**Computed mean nearest-neighbour distance, minimum direct gap and density for a set of crystals of space group R-3m that contain tellurium**

Using VASP 6.6.1 at the r2SCAN+rVV10 level, the mean nearest-neighbour distance, minimum direct gap and density were computed for 10 crystals of space group R-3m that contain tellurium, and the table below reports them. No calculation is needed for the mean atomic mass, since it follows from the formula alone.

| crystal | mean nearest-neighbour distance (Å) | minimum direct gap (eV) | density (g/cm³) | mean atomic mass (u) |
|---|---|---|---|---|
| Sb2Te2Se | 2.9893 | 0.2 | 6.182 | 115.54 |
| Pb4P2Te2S5 | 2.8369 | 0.3 | 6.636 | 100.48 |
| Bi2Te2Se | 3.0572 | 0.5 | 7.548 | 150.43 |
| Bi2Te2S | 3.0194 | 0.6 | 7.335 | 141.04 |
| GeBiSbTe4 | 3.0072 | 0.6 | 6.796 | 130.54 |
| As2Te2Se | 2.8061 | 0.6 | 6.016 | 96.80 |
| PbBi2Te4 | 3.1352 | 0.8 | 7.710 | 162.22 |
| ZnTe | 2.6480 | 1.2 | 5.730 | 96.49 |
| KLaTe2 | 3.3127 | 2.4 | 4.673 | 108.30 |
| MgTe | 2.7861 | 2.7 | 3.809 | 75.95 |

In general, a higher mean atomic mass goes along with a larger mean nearest-neighbour distance in these crystals, with some exceptions. The tendency does not hold for Bi2Te2S and KLaTe2. Here the crystal with the higher mean atomic mass is Bi2Te2S (141.04 u against 108.30 u), but the mean nearest-neighbour distance of Bi2Te2S (3.0194 Å) is smaller than that of KLaTe2 (3.3127 Å). The mean nearest-neighbour distance grows steadily through the series As2Te2Se 2.8061 Å, Sb2Te2Se 2.9893 Å, Bi2Te2Se 3.0572 Å, where one element is replaced by the next one down its group. Of the crystals in the table, KLaTe2 has the largest mean nearest-neighbour distance, at 3.3127 Å, and ZnTe the smallest mean nearest-neighbour distance, at 2.6480 Å.